The table lists the formation energies of 14 crystals that contain ruthenium, calculated with PBE in GPAW. The mean atomic mass follows directly from each formula.

```
crystal         structure  mean atomic mass (u)  formation energy (eV/atom)
Al3Co2CuRu2          P2/m                 58.06                       -0.34
La2AlRu3             R-3m                101.34                       -0.29
NiPtRu2Si4             Pm                 71.03                       -0.61
ScRuBi2O6              R3                 66.00                       -1.59
HfRuSi       half-Heusler                102.55                       -0.39
TaAgRu2           Heusler                122.74                        0.13
Ni2RuMo3Si3          P3m1                 65.62                       -0.05
Co2PdRuSi8           Pmm2                 45.84                       -0.35
LaYRu6Sn4          P6/mmm                109.09                       -0.12
RuWO5                Pmma                 52.13                       -1.56
TiAlRu2           Heusler                 69.25                       -0.73
CoNi2RuB4              Pm                 40.08                       -0.28
AlCuRu       half-Heusler                 63.87                        0.27
RuMoSiGe             Pmm2                 74.43                       -0.19
```

Sorting by formation energy leaves the mean atomic mass without any clear pattern. AlCuRu has the highest formation energy, 0.27 eV/atom, and ScRuBi2O6 the lowest, -1.59 eV/atom.